The table lists the electron affinity and mean nearest-neighbour distance of 9 films with (001) faces, calculated with PBEsol in the unnamed code.

| crystal | crystal structure | film | electron affinity (eV) | mean nearest-neighbour distance (Å) |
|---|---|---|---|---|
| TiO2(001) | I4_1/amd | 9.6 Å | 4.769 | 1.93 |
| BeInN(001) | Cmce | 7.5 Å | 4.332 | 1.83 |
| SnSiO4(001) | P-42_1m | 11.9 Å | 5.135 | 1.85 |
| LaRhO3(001) | Pnma | 10.9 Å | 4.227 | 2.08 |
| ZrTiO4(001) | P2/c | 7.6 Å | 3.699 | 1.92 |
| SrCoGe2O6(001) | C2/c | 7.9 Å | 4.030 | 1.84 |
| CaC2(001) | I4/mmm | 9.5 Å | 4.511 | 1.68 |
| LuGaO3(001) | C2/m | 17.9 Å | 4.757 | 1.90 |
| BaMoO4(001) | I4_1/a | 9.5 Å | 3.016 | 1.92 |

In the table, BaMoO4(001) has the smallest electron affinity, 3.016 eV, and SnSiO4(001) the largest, 5.135 eV. In this set, knowing the mean nearest-neighbour distance gives no useful indication of the electron affinity. A similar mean nearest-neighbour distance does not imply a similar electron affinity: TiO2(001) has 1.93 Å and 4.769 eV, ZrTiO4(001) has 1.92 Å and 3.699 eV.